Calculated with PBE in VASP, the formation energy and volume per atom of 16 crystals that contain chromium are collected in the table below. Mean atomic masses in the table follow directly from the formulas and are not results of the calculations.

| crystal | structure | formation energy (eV/atom) | volume per atom (Å³) | mean atomic mass (u) |
|---|---|---|---|---|
| NdCr4C | Cmmm | 0.251 | 13.67 | 61 |
| TmCr5In | P6_3/mmc | 0.248 | 15.62 | 78 |
| Mg4Cr2Ag3 | C2/m | 0.234 | 19.23 | 58 |
| PrCr2B2 | Fddd | -0.009 | 14.19 | 53 |
| CrNi6Mo | P2_1/m | -0.047 | 11.49 | 63 |
| TmCr5Ga7 | Imm2 | -0.146 | 14.98 | 71 |
| Pr3CrB5C2 | Cmcm | -0.213 | 13.10 | 50 |
| K7CrSb4 | Pmn2_1 | -0.274 | 39.15 | 68 |
| SrCrPbBiSe6 | F-43m | -0.357 | 28.55 | 103 |
| HoCr2SiC | Cmcm | -0.407 | 13.91 | 62 |
| LiCr3Fe3P4 | P-6m2 | -0.547 | 11.84 | 41 |
| MgCr4CuSe8 | F-43m | -0.594 | 21.20 | 66 |
| V2CrWN2 | P4mm | -0.683 | 10.51 | 61 |
| Sr2SmCrTe5 | Cmc2_1 | -1.361 | 34.07 | 113 |
| CrSbO3 | R32 | -1.395 | 12.56 | 44 |
| PrCrSe3 | Pnma | -1.502 | 22.27 | 86 |

In general, a higher mean atomic mass goes with a larger volume per atom in this table. The tendency does not hold for CrNi6Mo and PrCr2B2. Of the two, CrNi6Mo has the higher mean atomic mass (63 u against 53 u), while its volume per atom is smaller: 11.49 Å³ against 14.19 Å³. The largest volume per atom in the table belongs to K7CrSb4 (39.15 Å³), the smallest to V2CrWN2 (10.51 Å³).